A table of maximum shift of a host atom, defect formation energy and outward shift of the neighbours for point defects in crystals that contain selenium

For each of 7 point defects in crystals that contain selenium, we calculated the maximum shift of a host atom, defect formation energy and outward shift of the neighbours with SevenNet-l3i5+D3(BJ), using SevenNet, and the results are collected in the table below.

| crystal | crystal structure | defect | max. shift of a host atom (Å) | defect formation energy (eV) | mean outward shift of neighbours (Å) |
|---|---|---|---|---|---|
| In4TeSe2S | P3m1 | Se-on-In antisite (site 3 of 4), cell of 32 atoms | 1.6 | 0.9 | 0.3 |
| BiSe | P-3m1 | Bi vacancy (site 3 of 3), cell of 35 atoms | 0.2 | 1.5 | 0.1 |
| NaLiY2Se4 | C2/m | Li vacancy, cell of 31 atoms | 0.1 | 2.4 | 0.0 |
| ZnCdTeSe | R3m | Te vacancy, cell of 27 atoms | 1.1 | 2.8 | -0.1 |
| Al4TeSeS2 | P3m1 | Al vacancy (site 2 of 4), cell of 31 atoms | 0.5 | 3.5 | -0.1 |
| Mo2SeS3 | P3m1 | Se-on-Mo antisite (next to 3 S and 3 Se), cell of 24 atoms | 0.2 | 4.7 | 0.1 |
| Zr2Hf2Se7S | Pm | Hf vacancy (next to 1 S and 5 Se), cell of 23 atoms | 0.9 | 6.4 | 0.1 |

The maximum shift of a host atom ranges from 0.1 Å for the Li vacancy in NaLiY2Se4 up to 1.6 Å for the Se-on-In antisite in In4TeSe2S. There is no obvious tendency connecting maximum shift of a host atom and outward shift of the neighbours in this table, so one cannot be used to guess the other. The mean maximum shift of a host atom is 1.1 Å for the 3 crystals that contain tellurium and 0.4 Å for all other crystals in the table. The defects are taken as neutral. Their energies are given for atoms exchanged with the pure elements.